For 8 crystals of two elements I computed the mean nearest-neighbour distance, density and minimum optical phonon frequency using LAK as implemented in VASP. The values are collected below. The mean atomic mass is not a result of the calculations. It follows directly from the formula.

```
crystal     structure  mean atomic mass (u)  mean nearest-neighbour distance (Å)  density (g/cm³)  min. optical phonon at Γ (cm⁻¹)
Rb2O     antifluorite                  62.3                                2.942            3.958                              108
WO3         ReO3 type                  58.0                                1.908            6.927                             -288
InAs         wurtzite                  94.9                                2.691            5.247                               14
HfO2         P4_2/nmc                  70.2                                2.051           10.365                               16
Rb2S     antifluorite                  67.7                                3.364            2.875                               84
AlAs         wurtzite                  51.0                                2.480            3.592                               85
AlP          wurtzite                  29.0                                2.378            2.317                              130
BN           wurtzite                  12.4                                1.568            3.448                              493
```

The minimum optical phonon frequency ranges from -288 cm⁻¹ for WO3 to 493 cm⁻¹ for BN. On the whole, the density is lower where the minimum optical phonon frequency is higher. Compare Rb2O with Rb2S: the first has the higher minimum optical phonon frequency (108 cm⁻¹ against 84 cm⁻¹) and still the higher density (3.958 g/cm³ against 2.875 g/cm³). Averaged over the 3 crystals that contain oxygen, the minimum optical phonon frequency is -55 cm⁻¹. For the rest it is 161 cm⁻¹. I list imaginary phonon frequencies as negative numbers in the table. Where one appears, the structure is not stable in the form given here.